Calculated density and volume per atom for crystals of space group I4mm

This report covers 10 crystals of space group I4mm. Their density and volume per atom were obtained from PBE calculations carried out with Quantum ESPRESSO. Unlike the other columns, the mean atomic mass needs no calculation. It follows from the formula.

| crystal | mean atomic mass (u) | density (g/cm³) | volume per atom (Å³) |
|---|---|---|---|
| Ba4BiSb | 147 | 5.4 | 44.72 |
| HfTaWC3 | 97 | 14.2 | 11.32 |
| Mn2Ag3Pd3 | 94 | 9.7 | 16.08 |
| TiTaNbC3 | 60 | 9.1 | 10.92 |
| WSnO5 | 55 | 4.8 | 19.04 |
| WGeO5 | 48 | 4.8 | 16.57 |
| ZrTiNbN3 | 46 | 6.9 | 10.93 |
| WSiO5 | 42 | 4.6 | 15.07 |
| BaCaTi2O6 | 37 | 4.6 | 13.32 |
| NaLiGaH2 | 20 | 2.6 | 13.03 |

HfTaWC3 has the highest density in the table, at 14.2 g/cm³, and NaLiGaH2 has the lowest density, at 2.6 g/cm³. A higher density is usually found in the crystals with a higher mean atomic mass, although not in every case. The tendency does not hold for Ba4BiSb and Mn2Ag3Pd3. The mean atomic mass of Ba4BiSb is higher, 147 u compared with 94 u, but its density, 5.4 g/cm³, is lower than that of Mn2Ag3Pd3, 9.7 g/cm³. Ba4BiSb loses on density because its atoms take up more room, 44.72 Å³ per atom compared with 16.08 Å³ for Mn2Ag3Pd3. Their greater mass does not make up for that. A further exception is WSnO5 compared with ZrTiNbN3: WSnO5 has the higher mean atomic mass (55 u against 46 u), yet its density is lower (4.8 g/cm³ against 6.9 g/cm³). Density is the mean atomic mass divided by the volume per atom. The heavier atoms of WSnO5 are spread over 19.04 Å³ each, against 10.93 Å³ for ZrTiNbN3, so WSnO5 ends up less dense. The 4 crystals that contain oxygen have a mean density of 4.7 g/cm³, the others one of 8.0 g/cm³.